Calculated bulk modulus and density of states near the Fermi level of crystals of space group Pm-3m that contain tin

This exercise uses 6 crystals of space group Pm-3m that contain tin. Their bulk modulus and density of states near the Fermi level come from calculations with PBE in VASP 6.6.1.

```
crystal	bulk modulus (GPa)	DOS within 0.2 eV of the Fermi level (states/eV per atom)
Sc3SnC	101.8	0.51
ScSn3As4	69.8	0.28
Yb3SnO	62.5	0.05
Sn	46.7	0.60
ScSi4Sn3	66.7	0.61
ScSn3N4	145.2	0.38
```

The density of states near the Fermi level ranges from 0.05 states/eV per atom for Yb3SnO to 0.61 states/eV per atom for ScSi4Sn3. Sort the crystals by density of states near the Fermi level. The bulk modulus then rises and falls without a clear trend.